Table contents: band gap and phonon-limited hole mobility at 300 K of 9 crystals with the half-Heusler structure, from r2SCAN calculations performed with VASP 6.6.1. For the mobility, the bands were fitted to HSE06 in VASP, and the electron–phonon couplings come from a GGA in Quantum ESPRESSO.

```
crystal  band gap (eV)  hole mobility at 300 K (cm²/(V s))
TiIrAs             1.1                               160.3
TaRuSb             0.9                               117.1
TiPtGe             1.1                                85.8
TiPtSi             1.1                                64.9
NbRuBi             0.6                               108.0
LiMgP              1.9                                48.4
NbRuP              0.5                               162.5
ScAuSi             0.5                               509.8
LiMgN              3.0                                23.8
```

Crystals with a higher phonon-limited hole mobility at 300 K tend to have a smaller band gap. TiIrAs deviates from this trend: its phonon-limited hole mobility at 300 K (160.3 cm²/(V s)) exceeds that of NbRuBi (108.0 cm²/(V s)), yet its band gap (1.1 eV) is larger than that of NbRuBi (0.6 eV). The 3 crystals that contain ruthenium have a mean band gap of 0.7 eV, against 1.4 eV for the remainder.